The table lists the Young's modulus and elastic constant C13 of 16 crystals that contain lead, calculated with PET-MAD-S 1.6 in UPET.

| crystal | Young's modulus (GPa) | C13 (GPa) |
|---|---|---|
| Pt5SnPb (P4/mmm) | 113.52 | 131 |
| Cu2HgPbS4 (I-42m) | 56.17 | 57 |
| MgPb2Se3 (P-3m1) | 67.65 | 40 |
| Si4GePb (P3m1) | 95.23 | 36 |
| SrPbCl4 (R-3m) | 36.84 | 35 |
| Si6GePb (P3m1) | 104.64 | 34 |
| Ga5GePb2 (P3m1) | 41.60 | 33 |
| CdSnPbTe3 (P3m1) | 44.41 | 32 |
| Ge2SnPb3 (P3m1) | 45.41 | 28 |
| Li2PbF6 (P321) | 51.87 | 27 |
| SiSn2Pb (P3m1) | 47.22 | 27 |
| GePb5C2 (R3m) | 18.90 | 25 |
| Si5Pb3 (P3m1) | 38.36 | 21 |
| ZnPbS2 (R3m) | 50.23 | 19 |
| K2PbBr6 (P4/mnc) | 16.28 | 9 |
| Rb2CdPbBr6 (P4/mmm) | 25.31 | 8 |

Crystals with a higher Young's modulus tend to have a higher elastic constant C13 as well. Compared with SrPbCl4, ZnPbS2 has a higher Young's modulus (50.23 GPa against 36.84 GPa) but a lower elastic constant C13 (19 GPa against 35 GPa), contrary to the trend. The Young's modulus spans from 16.28 GPa for K2PbBr6 to 113.52 GPa for Pt5SnPb.